### Table of defect formation energy, outward shift of the neighbours and maximum shift of a host atom for point defects in crystals that contain gold

We computed the defect formation energy, outward shift of the neighbours and maximum shift of a host atom of 6 point defects in crystals that contain gold with PET-MAD-S 1.6 in UPET. The values are listed below.

| crystal | crystal structure | defect | defect formation energy (eV) | mean outward shift of neighbours (Å) | max. shift of a host atom (Å) |
|---|---|---|---|---|---|
| Au2BiSbTe4 | P1 | Au vacancy (site 1 of 2), cell of 31 atoms | 0.006 | 0.04 | 0.2 |
| Au5Sn | R32 | Sn-on-Au antisite (next to 9 Au and 3 Sn), cell of 24 atoms | 0.312 | 0.04 | 0.2 |
| In2Ag3Au3 | Pmm2 | Ag vacancy (site 1 of 3), cell of 31 atoms | 0.351 | −0.05 | 0.2 |
| CuAuSn2 | R3 | Cu vacancy (site 2 of 3), cell of 23 atoms | 0.356 | −0.01 | 0.1 |
| CuAuSn | I4/mmm | Au vacancy, cell of 29 atoms | 0.812 | −0.09 | 0.1 |
| GaInAu | half-Heusler | Ga-on-Au antisite, cell of 24 atoms | 0.831 | 0.04 | 0.1 |

Looking down the table, one sees that the maximum shift of a host atom mostly runs opposite to the defect formation energy: crystals with a higher defect formation energy usually have a smaller maximum shift of a host atom. The defect formation energy hardly distinguishes the Ag vacancy in In2Ag3Au3 (0.351 eV) from the Cu vacancy in CuAuSn2 (0.356 eV), but the maximum shift of a host atom does: 0.2 Å against 0.1 Å. Each defect is neutral, and its energy is computed for atoms exchanged with the pure elements.